### Table of calculated volume per atom and effective hole mass for crystals of space group P2_1

This section reports calculated volume per atom and effective hole mass for 14 crystals of space group P2_1. All values were obtained with PBEsol as implemented in GPAW 26.7.0.

```
crystal     volume per atom (Å³)  hole mass (mₑ)
GaInSeS                   22.300            0.42
Rb2B2SeS5                 23.426            1.28
ZrNbNO3                   11.092            1.80
WMoO6                     13.938            1.71
Na3AsSe2S2                22.849            0.82
TiGeN2O                   15.493            2.63
Ir2SbAsS2                 17.139            0.47
SiGeP2O                   18.558            0.63
AlNO4                     11.097            3.42
In4Se3S                   24.814            0.25
WTeO6                     13.044            1.35
YNbO4                     11.711            1.75
SiGe5                     20.039            0.26
SiGeAs2O                  20.338            0.47
```

No crystal in the table exceeds the volume per atom of In4Se3S, which is 24.814 Å³, and none falls below that of ZrNbNO3, which is 11.092 Å³. Across the table, the effective hole mass tends to decrease as the volume per atom increases, though not in every case. Not every pair follows the trend, however. Rb2B2SeS5 has a larger volume per atom than SiGe5, with 23.426 Å³ compared with 20.039 Å³, but its effective hole mass of 1.28 mₑ is larger than the 0.26 mₑ of SiGe5. For ZrNbNO3 and AlNO4, the volume per atom values of 11.092 Å³ and 11.097 Å³ are nearly equal, whereas the effective hole mass values of 1.80 mₑ and 3.42 mₑ are not.